Calculations with LAK in VASP 6.6.1 give the density of states near the Fermi level, net spin moment per atom and degree of spin polarisation near the Fermi level of the 15 crystals that contain iron listed in the table below. The crystal structures had been relaxed beforehand with another method, PBEsol. Unlike the other columns, the mean atomic mass is not calculated but follows from the formula alone.

| crystal | structure | DOS within 0.2 eV of the Fermi level (states/eV per atom) | net moment per atom (μB) | degree of spin polarisation (%) | mean atomic mass (u) |
|---|---|---|---|---|---|
| Fe2CoNi4Pt | Pmmm | 0.325 | 1.423 | 24.9 | 75.06 |
| MnFe3Pd2Pt2 | Pmmm | 0.640 | 1.839 | 52.3 | 103.18 |
| Fe3CoNiPt | Pm | 0.501 | 1.918 | 57.3 | 80.04 |
| FeCo | CsCl type | 0.304 | 2.393 | 16.6 | 57.39 |
| Fe2Pd3Pt3 | P4mm | 0.533 | 1.175 | 48.9 | 127.02 |
| FePbO2 | P4/mmm | 0.242 | 0.905 | 57.6 | 73.76 |
| FeNi3 | R-3m | 0.786 | 1.253 | 68.9 | 57.98 |
| FeNi3 | C2/m | 0.824 | 1.286 | 69.4 | 57.98 |
| FeNiSbI | P3m1 | 0.773 | 0.541 | 34.3 | 90.80 |
| YFeO3 | R-3c | 0.194 | 0.976 | 6.9 | 38.55 |
| FeNi | R-3m | 0.727 | 1.756 | 66.8 | 57.27 |
| FeCoB2 | Pmn2_1 | 0.600 | 0.693 | 39.2 | 34.10 |
| Sr2FeCoO6 | P4/mmm | 0.282 | 0.636 | 39.2 | 38.60 |
| Fe2Si | P6_3/mmc | 0.691 | 1.527 | 62.8 | 46.59 |
| Fe3Pd | Cmmm | 0.725 | 2.241 | 65.7 | 68.49 |

A higher density of states near the Fermi level mostly goes together with a higher degree of spin polarisation near the Fermi level in this table, although some crystals depart from this. One departure from the rule is found in FeNiSbI, whose density of states near the Fermi level of 0.773 states/eV per atom is higher than the 0.242 states/eV per atom of FePbO2, while its degree of spin polarisation near the Fermi level of 34.3 % is lower than the 57.6 % of FePbO2. It is useful to split the table. The 3 crystals that contain oxygen average 0.239 states/eV per atom in density of states near the Fermi level, while the others average 0.619 states/eV per atom. Compare FeNi3 (R-3m) and FeNiSbI, whose density of states near the Fermi level values, 0.786 states/eV per atom and 0.773 states/eV per atom, nearly coincide. The degree of spin polarisation near the Fermi level is 68.9 % for FeNi3 (R-3m) and 34.3 % for FeNiSbI, a clear difference. Of all the crystals in the table, FeNi3 (C2/m) has the highest density of states near the Fermi level, 0.824 states/eV per atom, and YFeO3 the lowest, 0.194 states/eV per atom.